None of the numbers in this table were measured. They are the band gap and mean nearest-neighbour distance of 9 crystals of space group P3m1, computed with SCAN in VASP 6.6.1. One column is different in kind: the mean atomic mass is simply worked out from the formula of each crystal.

```
crystal     mean atomic mass (u)  band gap (eV)  mean nearest-neighbour distance (Å)
SiGe3                      61.49           0.27                               2.4221
Zr3Hf2TaN6                 74.64           0.00                               2.2423
YAlO3                      32.78           3.53                               1.9524
Co2AgRh                    82.16           0.00                               2.4928
GaInP2                     61.62           0.93                               2.4125
Ge5C                       62.53           0.00                               2.2333
Si3Ge2C                    40.25           0.00                               2.1506
YAl2N3                     30.82           2.66                               1.9410
Al2GaN3                    27.62           3.48                               1.8946
```

Of the crystals in the table, 3 contain aluminium. Their mean band gap is 3.22 eV, against 0.20 eV for the others. The mean atomic mass and the band gap are broadly linked in an inverse way, in that crystals with a higher mean atomic mass mostly show a smaller band gap. One exception is GaInP2. Its mean atomic mass of 61.62 u is higher than the 40.25 u of Si3Ge2C, but its band gap, at 0.93 eV, is larger than that of Si3Ge2C, at 0.00 eV.